On the band gap and formation energy of crystals of space group C2/m

We calculated the band gap and formation energy of 11 crystals of space group C2/m with r2SCAN+rVV10, running the unnamed code, and the values are set out in the table below.

| crystal | band gap (eV) | formation energy (eV/atom) |
|---|---|---|
| Sc4AlN5 | 0.6 | -2.05 |
| Sc2O3 | 4.4 | -3.85 |
| Zr8C3N5 | 0.0 | -1.72 |
| Y6AlN7 | 0.7 | -1.82 |
| WMoTe4 | 0.9 | -0.20 |
| Ta8Nb2Si5 | 0.0 | -0.01 |
| MnRu5Sn6 | 0.0 | -0.11 |
| W2S3O3 | 0.0 | -1.23 |
| Sc4BN5 | 0.5 | -1.41 |
| Sc4GaN5 | 0.8 | -1.83 |
| As4Te3S3 | 0.0 | -0.01 |

As a tendency, the formation energy decreased across the table as the band gap increased. An exception was found in WMoTe4 and Sc4AlN5. Although the band gap was larger for WMoTe4 (0.9 eV) than for Sc4AlN5 (0.6 eV), the formation energy of WMoTe4 was higher: -0.20 eV/atom against -2.05 eV/atom. Splitting the table into the 4 crystals that contain scandium and the rest gave mean values of the formation energy of -2.29 eV/atom and -0.73 eV/atom, respectively.